Calculated formation energy, lattice parameter a, minimum optical phonon frequency and maximum zone-centre phonon frequency without LO shift for 10 crystals of space group P4/mmm that contain oxygen are tabulated here. Method: SevenNet-0+D3(BJ), program: SevenNet.

```
crystal    formation energy (eV/atom)   a (Å)  min. optical phonon at Γ (cm⁻¹)  max. phonon at Γ, no LO shift (cm⁻¹)
KLaZr2O6                        −3.24  4.1416                              −77                                   760
BaSc2ZrO6                       −3.02  3.9876                             −300                                   830
SrSc2ZrO6                       −2.99  3.9506                             −297                                   816
Ba2HfPbO6                       −2.67  4.2552                               74                                   685
MgSc2ZrO6                       −2.62  3.8825                             −278                                   803
Ba2TiPbO6                       −2.50  5.8520                             −307                                   666
ZrTiPb2O6                       −2.41  4.0923                             −212                                   736
TiSnPb2O6                       −1.94  4.0324                             −185                                   742
CaSn2PbO6                       −1.87  5.7555                             −203                                   799
NaSn2BiO6                       −1.57  4.0420                             −145                                   782
```

The lattice parameter a ranges from 3.8825 Å for MgSc2ZrO6 to 5.8520 Å for Ba2TiPbO6. As a rule, though not without exceptions, a crystal with a larger lattice parameter a has a lower maximum zone-centre phonon frequency without LO shift. The comparison between CaSn2PbO6 and ZrTiPb2O6 breaks the pattern. The lattice parameter a is 5.7555 Å for CaSn2PbO6 and 4.0923 Å for ZrTiPb2O6, but the maximum zone-centre phonon frequency without LO shift of CaSn2PbO6, 799 cm⁻¹, is higher than the 736 cm⁻¹ found for ZrTiPb2O6. Any frequency listed below zero is imaginary, which means this form of the structure is not stable.